## Computed work function, density of states near the Fermi level and surface energy of films with (100) faces

This table covers 11 films with (100) faces. Their work function, density of states near the Fermi level and surface energy were obtained from calculations with r2SCAN in VASP.

<table>
<tr><th>crystal</th><th>crystal structure</th><th>film</th><th>work function (eV)</th><th>DOS within 0.2 eV of the Fermi level (states/eV per atom)</th><th>surface energy (J/m²)</th></tr>
<tr><td>NiSi(100)</td><td>Pmmn</td><td>17.7 Å</td><td>4.877</td><td>0.29</td><td>1.603</td></tr>
<tr><td>VO2(100)</td><td>P4_2/mnm</td><td>6.8 Å</td><td>5.956</td><td>0.36</td><td>0.842</td></tr>
<tr><td>In(100)</td><td>I4/mmm</td><td>10.1 Å</td><td>3.876</td><td>0.47</td><td>0.380</td></tr>
<tr><td>Zr3HfN4(100)</td><td>Imm2</td><td>7.9 Å</td><td>3.890</td><td>0.50</td><td>2.616</td></tr>
<tr><td>CoIrSiGe(100)</td><td>P2_1</td><td>18.4 Å</td><td>4.599</td><td>0.51</td><td>1.657</td></tr>
<tr><td>Al2NiPt(100)</td><td>I4/mmm</td><td>4.1 Å</td><td>4.856</td><td>0.52</td><td>1.613</td></tr>
<tr><td>Hf2Si(100)</td><td>I4/mcm</td><td>13.0 Å</td><td>2.879</td><td>0.56</td><td>2.796</td></tr>
<tr><td>Y2Ni2Ge(100)</td><td>Immm</td><td>8.2 Å</td><td>3.460</td><td>0.68</td><td>1.420</td></tr>
<tr><td>ZrHfN(100)</td><td>Cmmm</td><td>3.7 Å</td><td>3.759</td><td>0.78</td><td>2.268</td></tr>
<tr><td>Ta8Pt(100)</td><td>I4/mmm</td><td>14.4 Å</td><td>3.959</td><td>0.87</td><td>3.313</td></tr>
<tr><td>Nb2Ni(100)</td><td>I4/mcm</td><td>12.3 Å</td><td>3.575</td><td>1.11</td><td>2.629</td></tr>
</table>

Where the surface energy is higher, the density of states near the Fermi level is usually higher too. Zr3HfN4(100) has a higher surface energy than Y2Ni2Ge(100) (2.616 J/m² against 1.420 J/m²), yet its density of states near the Fermi level is lower, at 0.50 states/eV per atom against 0.68 states/eV per atom. The surface energy hardly distinguishes Zr3HfN4(100) from Nb2Ni(100), at 2.616 J/m² and 2.629 J/m², whereas the density of states near the Fermi level differs clearly: 0.50 states/eV per atom against 1.11 states/eV per atom. The density of states near the Fermi level ranges from 0.29 states/eV per atom for NiSi(100) to 1.11 states/eV per atom for Nb2Ni(100).